The table below lists lattice parameter a and formation energy for 9 crystals of space group Pm that contain carbon. All values are calculated, using PBEsol in CP2K.

```json
[
  {"crystal": "TiMoCN", "a (Å)": 5.2154, "formation energy (eV/atom)": -0.907},
  {"crystal": "Ta2WCN2", "a (Å)": 5.1259, "formation energy (eV/atom)": -0.876},
  {"crystal": "Nb2WCN2", "a (Å)": 5.1605, "formation energy (eV/atom)": -0.811},
  {"crystal": "V2WCN2", "a (Å)": 4.9281, "formation energy (eV/atom)": -0.745},
  {"crystal": "SiC2N4", "a (Å)": 6.6856, "formation energy (eV/atom)": 0.129},
  {"crystal": "Si5Ge3C4", "a (Å)": 4.9092, "formation energy (eV/atom)": 0.529},
  {"crystal": "Si5Ge2SnC4", "a (Å)": 5.0631, "formation energy (eV/atom)": 0.560},
  {"crystal": "Si5Sn3C4", "a (Å)": 5.8838, "formation energy (eV/atom)": 0.592},
  {"crystal": "Si5GeSn2C4", "a (Å)": 5.2721, "formation energy (eV/atom)": 0.635}
]
```

There is no clear trend between formation energy and lattice parameter a in these crystals. The largest lattice parameter a in the table belongs to SiC2N4 (6.6856 Å). The smallest belongs to Si5Ge3C4 (4.9092 Å).

One caveat: some of these crystals exist only on paper. Whether all of them can be made is not shown by these calculations.